**Crystals of space group P3m1 that contain sulfur and their band gap, minimum optical phonon frequency and maximum zone-centre phonon frequency without LO shift**

For 12 crystals of space group P3m1 that contain sulfur, the band gap, minimum optical phonon frequency and maximum zone-centre phonon frequency without LO shift were calculated with PBE using VASP and are given below.

```
crystal     band gap (eV)  min. optical phonon at Γ (cm⁻¹)  max. phonon at Γ, no LO shift (cm⁻¹)
ZnSnSeS               0.7                            31.90                                   276
ZnPbS2                0.9                            34.56                                   290
ZnCd2HgS4             0.6                            27.19                                   307
ZnCd2S3               1.2                            38.23                                   311
MgCdS2                1.9                            64.58                                   316
MgZnS2                2.4                            76.47                                   352
Mg2ZnS3               2.5                            66.33                                   376
MgS                   3.4                            35.32                                   410
Zn2Be2SeS3            2.1                            51.23                                   590
Be2Cd2TeS3            0.0                            18.04                                   597
Be3HgSeS3             0.2                            22.67                                   602
LaLuSO2               2.6                            44.09                                   673
```

In most cases, the band gap is larger where the minimum optical phonon frequency is higher. An exception is formed by MgCdS2 and MgS: MgCdS2 has the higher minimum optical phonon frequency (64.58 cm⁻¹ against 35.32 cm⁻¹), yet its band gap is smaller (1.9 eV against 3.4 eV). With 3.4 eV, the band gap of MgS is the largest in the table. That of Be2Cd2TeS3, 0.0 eV, is the smallest. The mean band gap is 2.5 eV among the 4 crystals that contain magnesium and 1.0 eV among the others.

Band gaps calculated with PBE are usually smaller than measured ones. These results do not indicate whether every crystal listed can be made, and some of the crystals exist only on paper.